# Data for crystals of space group I4/mmm: calculated Young's modulus and bulk modulus

The following data cover 6 crystals of space group I4/mmm. For each, the table gives the Young's modulus and bulk modulus, calculated with PBEsol in VASP 6.6.1.

\begin{tabular}{lrr}
\hline
crystal & Young's modulus (GPa) & bulk modulus (GPa) \\
\hline
KRh2P2 & 94.4 & 60 \\
Mg2ZnN2 & 153.5 & 118 \\
YOs2Si2 & 230.9 & 184 \\
Na2HgO2 & 58.8 & 47 \\
NbAl3 & 260.4 & 134 \\
CuAgSn & 54.8 & 89 \\
\hline
\end{tabular}

Among these crystals the bulk modulus is highest for YOs2Si2 and lowest for Na2HgO2, with values of 184 GPa and 47 GPa. Broadly, the Young's modulus follows the bulk modulus: a higher bulk modulus mostly goes with a higher Young's modulus. YOs2Si2 and NbAl3 show an exception. The bulk modulus is higher for YOs2Si2 (184 GPa, against 134 GPa for NbAl3), yet the Young's modulus of YOs2Si2 is lower: 230.9 GPa against 260.4 GPa.